The table below lists the maximum zone-centre phonon frequency without LO shift, elastic constant C11, Young's modulus and density of 17 crystals that contain tungsten, calculated with PET-OMat-S in UPET 0.3.1.

```
crystal           max. phonon at Γ, no LO shift (cm⁻¹)  C11 (GPa)  Young's modulus (GPa)  density (g/cm³)
WGeC2 (P3m1)                                     635.2     284.95                    182              9.1
TaWC2 (P4/mmm)                                   587.3     547.11                    429             14.9
Co7W (Fm-3m)                                     270.2     262.92                    264             10.9
Ta2CrWN2 (P4mm)                                  586.1     527.11                    411             14.5
HfCrW2N2 (P4mm)                                  634.8     456.87                    373             14.4
NaLaW2Se8 (I-4)                                  297.5      47.24                     24              5.6
TiCo4W (F-43m)                                   381.6     345.38                    303             10.7
NiWF6 (R-3)                                      623.6      44.07                     48              5.2
TaW2N3 (P-62m)                                   569.9     612.74                    421             15.4
Ta2PtW (P4/mmm)                                  182.7     338.88                    211             18.1
ZrWSiN (R3m)                                     501.4     179.94                     53              9.1
CoCuW2 (P4/mmm)                                  224.7     438.17                    216             14.9
VWN2 (P-3m1)                                     575.9     571.84                    571             11.5
WN (NiAs type)                                   546.5     557.94                    348             16.1
ZrTi2WC4 (R-3m)                                  714.1     496.85                    437              8.0
In2FeCu4W (R-3m)                                 198.9     201.24                     84             10.2
NbAlWC (P-3m1)                                   637.8     303.98                    256              9.2
```

As a general tendency, a higher elastic constant C11 goes with a higher Young's modulus in this table. Against the tendency, Ta2PtW shows a higher elastic constant C11 than Co7W (338.88 GPa vs. 262.92 GPa), while its Young's modulus is lower (211 GPa vs. 264 GPa). Of all entries, VWN2 has the highest Young's modulus at 571 GPa, while NaLaW2Se8 has the lowest at 24 GPa.